## Change in volume per atom and distance to the site's neighbours for a set of point defects in crystals that contain zirconium

We calculate the change in volume per atom and distance to the site's neighbours of 14 point defects in crystals that contain zirconium. We use PBE+D3(BJ) and run the calculations in VASP. The table below shows the results.

```
crystal       crystal structure                                                              defect  change in volume (%)  mean distance to neighbours (Å)
Zr2HfSeS5                  P3m1                                          Bi-doped, cell of 36 atoms                   0.5                            3.114
ZrSnSe2S2                    Pm                                           I-doped, cell of 24 atoms                   3.8                            3.020
ZrTiSe4                    P2/m                   12.5% Bi, −1.5% biaxial strain in the (100) plane                   3.6                            2.976
ZrSnS4                     P3m1                                          Sb-doped, cell of 24 atoms                   1.9                            2.919
ZrTiTe3Se                    Pm                                                            8.33% Sb                  -1.0                            2.875
ZrSnSe3S                   P3m1  Br-doped, −1% biaxial strain in the (0001) plane, cell of 24 atoms                   0.4                            2.805
ZrSiTe                   P4/nmm                                          Se-doped, cell of 48 atoms                  -0.8                            2.757
ZrHfTiSe6                  P3m1                                          Sb-doped, cell of 36 atoms                   1.4                            2.734
ZrHf2SnS8                  P2/m                                          Bi-doped, cell of 24 atoms                   2.2                            2.695
ZrHf2S6                   P-3m1                                          As-doped, cell of 36 atoms                  -0.6                            2.684
Zr2HfSe6                  P-3m1                                          Sc-doped, cell of 36 atoms                  -1.2                            2.678
ZrHfSe4                  P2_1/m                                                             12.5% P                  -3.5                            2.562
ZrTiS4                    P-3m1                                                             3.12% P                  -1.0                            2.459
ZrHfSn2Se4S4               C2/m                                                             8.33% N                  -1.3                            2.101
```

Crystals with a larger distance to the site's neighbours mostly have a larger change in volume per atom as well. An exception is ZrTiTe3Se with 8.33% Sb against Bi-doped ZrHf2SnS8: ZrTiTe3Se with 8.33% Sb has the larger distance to the site's neighbours of the two (2.875 Å against 2.695 Å), yet its change in volume per atom of -1.0 % is smaller than that of Bi-doped ZrHf2SnS8 (2.2 %). Bi-doped ZrHf2SnS8 and Sc-doped Zr2HfSe6 match closely in distance to the site's neighbours, at 2.695 Å and 2.678 Å. In change in volume per atom they differ clearly, with 2.2 % and -1.2 %.